### Distance to the site's neighbours and density of states near the Fermi level of point defects in crystals that contain bismuth

Listed below are the distance to the site's neighbours and density of states near the Fermi level of 20 point defects in crystals that contain bismuth, as calculated using PBEsol and the VASP 6.6.1 code.

```
crystal      crystal structure                      defect  mean distance to neighbours (Å)  DOS within 0.4 eV of the Fermi level (states/eV per atom)
La5Bi3                P6_3/mcm                    16.7% Sn                             3.50                                                      1.046
NaBi                    P4/mmm  Cd-doped, cell of 32 atoms                             3.37                                                      0.385
LiBi                    P4/mmm  Sb-doped, cell of 32 atoms                             3.15                                                      0.330
Mg3Bi               Cu3Au type                    12.5% Cd                             3.11                                                      0.386
LuBi                 rock salt                      25% Hf                             3.03                                                      0.318
Nb3Bi                    Pm-3n  Cd-doped, cell of 32 atoms                             2.95                                                      0.963
Mg4GaBi                   R-3m                      25% Pb                             2.94                                                      0.193
In2Au3Pd6Bi             I4/mmm  Mg-doped, cell of 24 atoms                             2.90                                                      0.408
Bi2SbSe3                 P-3m1  Ge-doped, cell of 24 atoms                             2.88                                                      0.504
Lu2AgIrBi2                 R3m  Pt-doped, cell of 24 atoms                             2.86                                                      0.181
Pt2Bi3                P6_3/mmc                    16.7% Pb                             2.84                                                      0.503
Au2Bi              cubic Laves                    6.25% Cd                             2.80                                                      0.258
GaBi               zinc blende  Ge-doped, cell of 32 atoms                             2.78                                                      0.135
Al2Bi2Te3                 R-3m  Br-doped, cell of 28 atoms                             2.76                                                      0.262
ZnAlCu12Bi2              P-6m2                      25% Pb                             2.73                                                      0.305
NiBi                 NiAs type                      25% Sb                             2.64                                                      0.615
NdBi2BrO4               P4/mmm  Pb-doped, cell of 32 atoms                             2.40                                                      0.608
CuBiTeO                 P4/nmm                       25% N                             2.27                                                      0.223
RuBiO3                     R3c                      25% Pd                             2.15                                                      0.532
BaBiO3                    C2/m                     8.33% N                             2.14                                                      0.136
```

The distance to the site's neighbours is largest for La5Bi3 with 16.7% Sn (3.50 Å) and smallest for BaBiO3 with 8.33% N (2.14 Å). Within this set, the density of states near the Fermi level does not vary in any consistent way with the distance to the site's neighbours. Separating the 4 crystals that contain oxygen from the others gives mean values of the distance to the site's neighbours of 2.24 Å and 2.95 Å, respectively.